**Calculated elastic constant C44, shear modulus and maximum zone-centre phonon frequency without LO shift of elemental crystals**

For 6 elemental crystals, the table gives elastic constant C44, shear modulus and maximum zone-centre phonon frequency without LO shift. The values come from PBE calculations run in SIESTA 5.4.2.

| crystal | C44 (GPa) | shear modulus (GPa) | max. phonon at Γ, no LO shift (cm⁻¹) |
|---|---|---|---|
| C (diamond) | 552.8 | 506 | 1308.4 |
| Si (diamond) | 73.4 | 62 | 514.2 |
| Ru (hcp) | 182.3 | 194 | 251.6 |
| Ti (P6/mmm) | 55.0 | 64 | 225.2 |
| Sb (R-3m) | 26.9 | 23 | 149.4 |
| Te (P3_121) | 53.7 | 25 | 134.0 |

Crystals with a higher elastic constant C44 mostly have a higher maximum zone-centre phonon frequency without LO shift as well. Ru and Si go against this: Ru has the higher elastic constant C44 of the two (182.3 GPa against 73.4 GPa), yet its maximum zone-centre phonon frequency without LO shift is lower, 251.6 cm⁻¹ against 514.2 cm⁻¹.